The values in this table are effective electron mass, formation energy, band gap and mean nearest-neighbour distance for 7 crystals of space group C2/m, calculated in SIESTA at the BLYP level.

| crystal | electron mass (mₑ) | formation energy (eV/atom) | band gap (eV) | mean nearest-neighbour distance (Å) |
|---|---|---|---|---|
| Li2AgH3 | 0.2 | −0.23 | 1.273 | 2.079 |
| Li2AgBr3 | 0.3 | −1.41 | 2.642 | 2.827 |
| Li2AgCl3 | 0.5 | −1.63 | 3.081 | 2.644 |
| Sc4AlInN6 | 0.5 | −1.58 | 1.041 | 2.221 |
| Y2C3N6 | 0.8 | −1.00 | 2.356 | 1.456 |
| Sc2C3N6 | 0.9 | −0.85 | 1.707 | 1.424 |
| V2CdO6 | 3.5 | −2.33 | 2.391 | 1.800 |

Of all the entries, Li2AgBr3 comes out with the largest mean nearest-neighbour distance (2.827 Å) and Sc2C3N6 with the smallest (1.424 Å). On the whole, the mean nearest-neighbour distance goes down as the effective electron mass goes up: where the effective electron mass is larger, the mean nearest-neighbour distance is usually smaller. The trend does not hold everywhere. Li2AgCl3 has a larger effective electron mass than Li2AgH3 (0.5 mₑ vs. 0.2 mₑ), and still its mean nearest-neighbour distance (2.644 Å) is larger than that of Li2AgH3 (2.079 Å). One thing to be aware of is that BLYP band gaps are usually smaller than measured band gaps.